Table of Fermi velocity and lattice parameter c for crystals of space group P6/mmm that contain silver

Here are 7 crystals of space group P6/mmm that contain silver. For each one we give the Fermi velocity and lattice parameter c, calculated with r2SCAN in VASP 6.6.1.

| crystal | mean Fermi velocity (×10⁵ m/s) | c (Å) |
|---|---|---|
| Ag2P | 7.84 | 2.75 |
| AgSn2 | 9.94 | 3.03 |
| AgBi2 | 9.60 | 3.20 |
| Ag2Bi | 8.76 | 3.22 |
| ThAg2 | 4.57 | 3.34 |
| YAg2 | 5.43 | 3.38 |
| LaAg2 | 4.57 | 3.72 |

Crystals with a larger lattice parameter c tend to have a lower Fermi velocity. AgBi2 and Ag2P break the pattern. AgBi2 has the larger lattice parameter c, at 3.20 Å against 2.75 Å. Its Fermi velocity, 9.60 ×10⁵ m/s, is higher than the 7.84 ×10⁵ m/s of Ag2P.